## Summary of density, mean nearest-neighbour distance and formation energy across crystals that contain silicon

Entries: 15 crystals that contain silicon. Columns: density, mean nearest-neighbour distance and formation energy, as calculated with LDA in CP2K. Mean atomic mass comes from the formula alone, not from the calculations.

| crystal | structure | density (g/cm³) | mean nearest-neighbour distance (Å) | mean atomic mass (u) | formation energy (eV/atom) |
|---|---|---|---|---|---|
| Si3Ge6Sn2Pb | Cm | 5.58 | 2.4504 | 80.4 | 0.1046 |
| Si3Ge5 | Pmm2 | 4.45 | 2.3773 | 55.9 | 0.0157 |
| SiGeSn | Cm | 5.00 | 2.4275 | 73.1 | 0.0713 |
| CoSi | NiAs type | 6.14 | 2.2788 | 43.5 | −0.3966 |
| ZnHgSi2B4C2 | Pm | 5.14 | 1.8484 | 38.9 | 0.4562 |
| Si2Ge11Sn3 | Pm | 5.35 | 2.4351 | 75.7 | 0.0673 |
| CoNi4Si10 | R-3m | 5.09 | 2.2815 | 38.3 | −0.4309 |
| Ca2SiGeSn2O10 | C2 | 4.98 | 1.8148 | 36.1 | −2.5656 |
| Si4Ge7Sn | P3m1 | 4.68 | 2.4014 | 61.6 | 0.0685 |
| Si2Ge3Sn3 | Fmm2 | 5.21 | 2.4723 | 78.8 | 0.0839 |
| Si9Sn7 | R3m | 4.50 | 2.4610 | 67.7 | 0.1473 |
| SiGeN2O | Cm | 3.89 | 1.6934 | 28.9 | −1.4326 |
| Si5Ge2Sn | Amm2 | 3.89 | 2.3743 | 50.5 | 0.0688 |
| MgSiN2 | I-42d | 3.20 | 1.8278 | 20.1 | −1.4723 |
| Si3GeSn | R3m | 4.08 | 2.3878 | 55.1 | 0.1019 |

The mean nearest-neighbour distance ranges from 1.6934 Å for SiGeN2O to 2.4723 Å for Si2Ge3Sn3. In most cases a higher mean atomic mass comes with a larger mean nearest-neighbour distance.

Si2Ge11Sn3 and Si9Sn7 run against this: Si2Ge11Sn3 has the higher mean atomic mass (75.7 u against 67.7 u), yet its mean nearest-neighbour distance is smaller, 2.4351 Å against 2.4610 Å. For ZnHgSi2B4C2 and CoNi4Si10 the mean atomic mass is close, 38.9 u against 38.3 u, while the mean nearest-neighbour distance clearly differs, 1.8484 Å against 2.2815 Å.